Calculations with LDA, run in FLEUR, provide the density of states near the Fermi level and density of states at the Fermi level of the 6 crystals that contain tellurium listed below. Before the calculations, the structures were relaxed with PBE+D3(BJ). The mean atomic mass is obtained from the formula, not from the computational results.

\begin{tabular}{lrrrr}
\hline
crystal & structure & mean atomic mass (u) & DOS within 0.2 eV of the Fermi level (states/eV per atom) & DOS at the Fermi level (states/eV per atom) \\
\hline
PtTe2 & CdI2 type & 150.09 & 0.42 & 0.46 \\
NbTe2 & CdI2 type & 116.04 & 0.66 & 0.67 \\
IrTe2 & CdI2 type & 149.14 & 0.58 & 0.59 \\
ReTeSe & R3m & 130.93 & 0.77 & 0.81 \\
TaTeS & P-6m2 & 113.54 & 1.10 & 1.39 \\
GaSbTeSe2 & R3m & 95.41 & 0.17 & 0.16 \\
\hline
\end{tabular}

Every crystal occupies the same position whether the table is sorted by density of states near the Fermi level or by density of states at the Fermi level.